We calculated the mean nearest-neighbour distances of 14 crystals of space group R3m with PBE, using Quantum ESPRESSO 7.5, and collect the results here. Unlike the other columns, the mean atomic mass is taken from the formula rather than calculated.

| crystal | mean atomic mass (u) | mean nearest-neighbour distance (Å) |
|---|---|---|
| SnPb4Te4Se | 153.7 | 3.201 |
| MgHgPb3Te5 | 148.4 | 3.141 |
| Pb4TeSeS2 | 137.4 | 3.065 |
| BaMgTeSe | 92.1 | 3.045 |
| Hg5Te2Se2S | 144.8 | 2.710 |
| Cd4Te2SeS | 102.0 | 2.704 |
| In5As3P2 | 86.1 | 2.619 |
| Al2NiCu4 | 52.4 | 2.539 |
| GaInBiP | 106.1 | 2.536 |
| Ga3Sb2P5 | 60.8 | 2.455 |
| Al5Ga3B2As10 | 55.7 | 2.371 |
| InBSbAs | 80.6 | 2.296 |
| InBSbP | 69.6 | 2.207 |
| InBSbN | 65.3 | 1.900 |

The mean nearest-neighbour distance and the mean atomic mass tend to move in the same direction here, so crystals with a larger mean nearest-neighbour distance generally have a higher mean atomic mass. Compare Al2NiCu4 and InBSbAs. The mean nearest-neighbour distance is larger for Al2NiCu4 (2.539 Å against 2.296 Å), but the mean atomic mass of Al2NiCu4 is lower (52.4 u against 80.6 u), contrary to the trend. BaMgTeSe and GaInBiP also go against the tendency. The mean nearest-neighbour distance of BaMgTeSe is larger (3.045 Å against 2.536 Å), but its mean atomic mass (92.1 u) is lower than that of GaInBiP (106.1 u). Along InBSbN 1.900 Å, InBSbP 2.207 Å, InBSbAs 2.296 Å, where one element moves down its group and the rest stays the same, the mean nearest-neighbour distance goes up at every step. The mean nearest-neighbour distance spans from 1.900 Å for InBSbN to 3.201 Å for SnPb4Te4Se.